Below are 14 crystals that contain arsenic. For each one the density, effective electron mass and volume per atom were calculated with r2SCAN, using VASP.

| crystal | structure | density (g/cm³) | electron mass (mₑ) | volume per atom (Å³) |
|---|---|---|---|---|
| Sr3As2O8 | R-3m | 4.9 | 0.42 | 14.0 |
| Al2In2AsP3 | Amm2 | 4.0 | 0.32 | 23.5 |
| Al3InAs2P2 | Amm2 | 3.7 | 0.31 | 22.9 |
| Al8Sb3As2P3 | Pm | 3.5 | 0.30 | 24.2 |
| Cs4CdAsP | R3m | 3.8 | 0.30 | 47.1 |
| MgCdSi2As4 | I-4 | 4.3 | 0.23 | 23.6 |
| Mg2AsBr | R3m | 2.9 | 0.19 | 28.7 |
| Al5InSb5As | Cm | 4.4 | 0.12 | 29.2 |
| Al3Ga2Sb4As | Imm2 | 4.7 | 0.10 | 27.9 |
| Ga8Sb2As3P3 | Pm | 5.0 | 0.07 | 23.2 |
| AlGa5As6 | C222 | 5.0 | 0.07 | 22.8 |
| GaIn2AsP2 | Cm | 4.9 | 0.07 | 24.7 |
| AlGa3In2As6 | Cm | 5.1 | 0.05 | 24.6 |
| Ga2In4As3P3 | P1 | 5.1 | 0.05 | 25.1 |

Crystals with a larger effective electron mass mostly have a lower density. The trend has exceptions. One is Sr3As2O8. Its effective electron mass is 0.42 mₑ, above the 0.19 mₑ of Mg2AsBr. But its density, 4.9 g/cm³, is higher than the 2.9 g/cm³ of Mg2AsBr. On average, the effective electron mass is 0.07 mₑ for the crystals that contain gallium, of which there are 6. It is 0.27 mₑ for the rest.